This entry collects density of states near the Fermi level and maximum atomic spin moment of 13 films that contain manganese. We calculated everything with r2SCAN, using the unnamed plane-wave code. Before these calculations, all structures had been relaxed with PBE.

| crystal | crystal structure | film | DOS within 0.2 eV of the Fermi level (states/eV per atom) | max. spin moment of an atom (μB) |
|---|---|---|---|---|
| Mn3CdTe4(10-10) | P-3m1 | 11.0 Å | 0.436 | 4.405 |
| MnPt3(111) | Cu3Au type | 11.3 Å | 0.782 | 4.265 |
| TaMn(100) | Cmmm | 11.1 Å | 0.959 | 3.861 |
| Mn2Fe3Ni5(101) | – | 10 Å, Mn at the surface | 0.633 | 3.762 |
| Mn2AlSb(100) | – | 10 Å, Sb at the surface | 0.601 | 3.671 |
| MnAlNiSi(110) | F-43m | 8.0 Å | 0.619 | 3.568 |
| Mn2AlAs(100) | P2_1 | 9.4 Å | 0.538 | 3.442 |
| NbMnGe2Pb2(100) | – | 8 Å, Pb at the surface | 0.730 | 3.379 |
| Mn2SiGe(001) | P2_1 | 13.8 Å | 0.391 | 3.317 |
| NbMnGe2Sn2(100) | – | 8 Å, Sn at the surface | 0.643 | 3.216 |
| NbMnGe4(100) | – | 8 Å, Ge at the surface | 0.561 | 3.035 |
| MnFe3(010) | Cmmm | 4.0 Å | 1.326 | 2.911 |
| NbMnSi2Ge2(100) | – | 8 Å, Si at the surface | 0.437 | 2.611 |

Density of states near the Fermi level and maximum atomic spin moment look unrelated in this set, at least as far as we can tell from the table. A close match in density of states near the Fermi level doesn't mean a close maximum atomic spin moment. Compare Mn3CdTe4(10-10) (0.436 states/eV per atom, 4.405 μB) with NbMnSi2Ge2(100) (0.437 states/eV per atom, 2.611 μB). On average, the maximum atomic spin moment is 3.060 μB for the 4 crystals that contain niobium and 3.689 μB for the others.